## Calculated substitution energy and distance to the site's neighbours of gallium-doped crystals that contain carbon

Here 11 gallium-doped crystals that contain carbon are compared by their substitution energy and distance to the site's neighbours, each value calculated with PET-OMat-S as implemented in UPET.

\begin{tabular}{lrrrr}
\hline
crystal & crystal structure & defect & substitution energy (eV) & mean distance to neighbours (Å) \\
\hline
Ti4AlSbC2 & P-6m2 & Ga-doped, cell of 32 atoms & -0.210 & 3.03 \\
Si3GeSnC3 & P3m1 & Ga-doped, cell of 32 atoms & -0.191 & 2.35 \\
Si5Ge5C2 & Pm & Ga-doped, cell of 48 atoms & 0.372 & 2.35 \\
Si3C & P-4m2 & Ga-doped, +1.2\% biaxial strain in the (001) plane, cell of 32 atoms & 0.577 & 2.34 \\
SiSn3C4 & P-43m & Ga-doped, cell of 32 atoms & -0.154 & 2.09 \\
TaNbSi2C4 & P3m1 & Ga-doped, cell of 32 atoms & 0.728 & 2.08 \\
NbSiC2 & P6\_3mc & Ga-doped, cell of 32 atoms & 0.325 & 2.07 \\
Si5SnC6 & Pm & Ga-doped, cell of 24 atoms & 2.021 & 2.03 \\
MoSiC2 & P6\_3mc & Ga-doped, cell of 32 atoms & 1.366 & 2.03 \\
Si4SnC5 & R3m & Ga-doped, cell of 40 atoms & 1.887 & 2.02 \\
SiC & P6\_3mc & Ga-doped, cell of 32 atoms & 2.321 & 2.00 \\
\hline
\end{tabular}

As a rule, though not without exceptions, a higher substitution energy goes with a smaller distance to the site's neighbours in this table. Against the tendency, Ga-doped Si5Ge5C2 combines a higher substitution energy than Ga-doped SiSn3C4 (0.372 eV against −0.154 eV) with a distance to the site's neighbours that is larger (2.35 Å against 2.09 Å).

The defects are neutral, and their energies are for atoms exchanged with the pure elements.